**Results for films that contain carbon: ionisation energy and surface energy**

Here are the ionisation energy and surface energy of 9 films that contain carbon. None of these values is taken from experiment: each comes from my own PBEsol calculation in VASP.

```
crystal	crystal structure	film	ionisation energy (eV)	surface energy (J/m²)
GeSn2C(11-20)	R3m	5.9 Å	4.382	0.413
MgCd2C3N6(010)	C2/m	10.3 Å	5.046	0.521
SiGe5C2(11-20)	P3m1	3.6 Å	4.662	0.551
ZnSnTeC(11-20)	R3m	7.6 Å	4.835	0.630
Si2PbC3(11-20)	P3m1	8.2 Å	4.030	1.000
Ga2CS(11-20)	R3m	8.8 Å	4.997	1.103
Mg3NiC4(010)	Immm	8.6 Å	3.928	1.119
SiSnC(11-20)	P3m1	3.6 Å	5.145	1.214
Si5Ge2C3(100)	C2	15.3 Å	4.715	1.796
```

Sorting the crystals by ionisation energy does not bring their surface energy into any recognisable order. In this table Si5Ge2C3(100) has the highest surface energy, 1.796 J/m², and GeSn2C(11-20) the lowest, 0.413 J/m². Averaged over the 4 crystals that contain silicon, the surface energy is 1.140 J/m². The remaining crystals average 0.757 J/m².